### Calculated density, minimum direct gap and mean nearest-neighbour distance for crystals that contain zinc

In this experiment 11 crystals that contain zinc were calculated with PBE in VASP 6.6.1, and their density, minimum direct gap and mean nearest-neighbour distance are set out below. Mean atomic masses were obtained from the formulae rather than computed.

```
crystal               density (g/cm³)  minimum direct gap (eV)  mean nearest-neighbour distance (Å)  mean atomic mass (u)
ZnAl2Se4 (I-42m)                4.186                    1.956                                 2.44                 62.18
Zn6TeSe2S3 (P3m1)               4.697                    0.239                                 2.42                 64.50
Zn8SeS7 (Pm)                    4.162                    1.788                                 2.36                 51.65
Zn2CdSe3 (P3m1)                 5.183                    0.685                                 2.51                 80.01
ZnCdH4 (Cmmm)                   4.864                    1.430                                 1.87                 30.30
MgZn3S4 (Cm)                    3.458                    2.256                                 2.37                 43.59
Cs2Zn2Br3Cl3 (P-6m2)            3.858                    3.507                                 2.81                 74.26
Zn2SnO3 (Cmc2_1)                5.794                    2.174                                 2.01                 49.58
Li6ZnCl8 (Fm-3m)                2.360                    4.411                                 2.53                 26.04
ZnCl2 (I-42d)                   2.633                    4.093                                 2.30                 45.43
MgZn5Se6 (Cm)                   4.718                    1.324                                 2.49                 68.75
```

Li6ZnCl8 shows the largest minimum direct gap in the table (4.411 eV), Zn6TeSe2S3 the smallest (0.239 eV). On the whole, the minimum direct gap is smaller where the density is higher. An exception is Zn2SnO3: its density is higher than that of Zn6TeSe2S3 (5.794 g/cm³ against 4.697 g/cm³), yet its minimum direct gap is larger (2.174 eV against 0.239 eV). Dividing the table by whether the crystals contain chlorine gives a mean minimum direct gap of 4.004 eV for the 3 that do and 1.482 eV for those that do not.

The volumes from PBE are typically a little too large, and the densities therefore a little too small.